### Table of density and volume per atom, crystals of two elements

This table holds calculated density and volume per atom for 7 crystals of two elements. The calculations used PBE as implemented in VASP 6.6.1. Unlike the other columns, the mean atomic mass follows directly from the formula.

| crystal | mean atomic mass (u) | density (g/cm³) | volume per atom (Å³) |
|---|---|---|---|
| HgSb3 (Fm-3m) | 141.47 | 8.7 | 26.98 |
| Pr4O (Pm-3m) | 115.93 | 7.0 | 27.66 |
| Sb2Se3 (Fd-3m) | 96.09 | 3.9 | 40.83 |
| AlSe (P6/mmm) | 52.98 | 4.5 | 19.47 |
| AlAs (Imm2) | 50.95 | 3.6 | 23.64 |
| ScS4 (Im-3m) | 34.64 | 2.8 | 20.86 |
| MgH2 (fluorite) | 8.77 | 1.6 | 8.94 |

Of all entries, Sb2Se3 shows the largest volume per atom (40.83 Å³) and MgH2 the smallest volume per atom (8.94 Å³). In most cases, the volume per atom is larger where the mean atomic mass is higher. Compare HgSb3 and Sb2Se3: mean atomic mass 141.47 u against 96.09 u, volume per atom 26.98 Å³ against 40.83 Å³. Despite the higher mean atomic mass, HgSb3 has the smaller volume per atom.